## Calculated mean nearest-neighbour distance and density of states near the Fermi level of crystals of space group P-3m1

We calculated the mean nearest-neighbour distance and density of states near the Fermi level of 8 crystals of space group P-3m1. The calculations used HISS and were run in the unnamed code. The mean atomic mass column is not computed. It is fixed by the chemical formula.

\begin{tabular}{lrrr}
\hline
crystal & mean atomic mass (u) & mean nearest-neighbour distance (Å) & DOS within 0.2 eV of the Fermi level (states/eV per atom) \\
\hline
Ti3NO2 & 31.60 & 2.09 & 0.29 \\
Ti3PO2 & 34.43 & 2.19 & 0.57 \\
Ti3AsO2 & 41.75 & 2.20 & 0.55 \\
Ti3SbO2 & 49.56 & 2.24 & 0.49 \\
Sc3Sb2S & 68.41 & 2.79 & 0.26 \\
Y3Sb2S & 90.38 & 2.96 & 0.25 \\
La3Sb2S & 115.39 & 3.13 & 0.30 \\
Lu3Sb2S & 133.41 & 2.90 & 0.23 \\
\hline
\end{tabular}

The largest mean nearest-neighbour distance belongs to La3Sb2S, at 3.13 Å. The smallest belongs to Ti3NO2, at 2.09 Å. As a tendency, the mean atomic mass is higher in crystals whose mean nearest-neighbour distance is larger. Compare Y3Sb2S with Lu3Sb2S. The mean nearest-neighbour distance is 2.96 Å for Y3Sb2S and 2.90 Å for Lu3Sb2S. The mean atomic mass is 90.38 u for Y3Sb2S and 133.41 u for Lu3Sb2S, so it is lower for the crystal with the larger mean nearest-neighbour distance.